# Maximum atomic spin moment and gap between filled and empty levels of point defects in crystals that contain oxygen

The table below lists the maximum atomic spin moment and gap between filled and empty levels of 11 point defects in crystals that contain oxygen, calculated with PBE in CP2K. All crystal structures had first been relaxed with r2SCAN, and the calculations were then carried out on those structures.

| crystal | crystal structure | defect | max. spin moment of an atom (μB) | gap between filled and empty levels (eV) |
|---|---|---|---|---|
| Li4Nb3Mn3Te2O16 | Cm | Mn-on-Li antisite (site 4 of 4), cell of 28 atoms | 5.0 | 0.054 |
| MgCr2O4 | I4_1/amd | Cr vacancy, cell of 27 atoms | 3.0 | 0.000 |
| HfO2 | P4_2/nmc | Nb-doped, cell of 24 atoms | 1.0 | 0.000 |
| CaSeO4 | I4_1/a | N-doped, cell of 24 atoms | 0.9 | 1.176 |
| GeSn3O8 | R-3 | Sn vacancy, cell of 23 atoms | 0.7 | 0.000 |
| NaNO2 | Imm2 | 25% C | 0.5 | 0.898 |
| Si2N2O | Cmc2_1 | Sb-doped, cell of 30 atoms | 0.5 | 0.657 |
| SiGe3O8 | C2 | Sb-doped, cell of 24 atoms | 0.5 | 0.611 |
| Na2MoO4 | spinel | Nb-doped, cell of 28 atoms | 0.2 | 0.000 |
| ScSbO4 | I-4 | Cd-doped, cell of 48 atoms | 0.2 | 0.191 |
| Mg2SiGeO6 | R3 | Ga-doped, cell of 40 atoms | 0.1 | 0.000 |

In this table, the gap between filled and empty levels and the maximum atomic spin moment show no clear relation to each other.